## Crystals of space group R3m: basal-plane phonon-limited hole mobility at 300 K, transverse speed of sound and effective hole mass

We consider here 14 crystals of space group R3m, whose basal-plane phonon-limited hole mobility at 300 K, transverse speed of sound and effective hole mass were computed with PBEsol in Quantum ESPRESSO and are listed in the table that follows. For the mobility, the bands were fitted to HSE06 in VASP, and the electron–phonon couplings come from a GGA in Quantum ESPRESSO.

| crystal | basal-plane phonon-limited hole mobility at 300 K (cm²/(V s)) | transverse speed of sound (km/s) | hole mass (mₑ) |
|---|---|---|---|
| MgCdSeS | 22.2 | 2.001 | 0.389 |
| BeHgS2 | 29.1 | 2.204 | 0.322 |
| ScAl2GaN4 | 36.1 | 5.665 | 0.699 |
| ScAl2InN4 | 41.9 | 5.053 | 0.702 |
| CdZnS2 | 44.7 | 2.264 | 0.330 |
| AlBN2 | 52.7 | 6.517 | 0.848 |
| Sc2AlGaN4 | 61.7 | 5.332 | 0.656 |
| ZnSiN2 | 70.4 | 4.384 | 0.582 |
| YScIn2N4 | 133.3 | 3.938 | 0.409 |
| AlInP2 | 221.9 | 3.199 | 0.247 |
| GaInP2 | 283.4 | 2.971 | 0.159 |
| GaBP2 | 724.0 | 4.612 | 0.260 |
| AlBAs2 | 856.8 | 3.737 | 0.219 |
| InBSbP | 1174.0 | 2.939 | 0.154 |

A higher transverse speed of sound tends to accompany a larger effective hole mass in this table. Compare AlBAs2 with MgCdSeS. With 3.737 km/s against 2.001 km/s, AlBAs2 has a higher transverse speed of sound, yet its effective hole mass of 0.219 mₑ is smaller than the 0.389 mₑ of MgCdSeS. Likewise, AlInP2 has a higher transverse speed of sound than CdZnS2 (3.199 km/s and 2.264 km/s respectively), but the effective hole mass of AlInP2, at 0.247 mₑ, is smaller than that of CdZnS2, at 0.330 mₑ. The transverse speed of sound is highest for AlBN2, with 6.517 km/s, and lowest for MgCdSeS, with 2.001 km/s.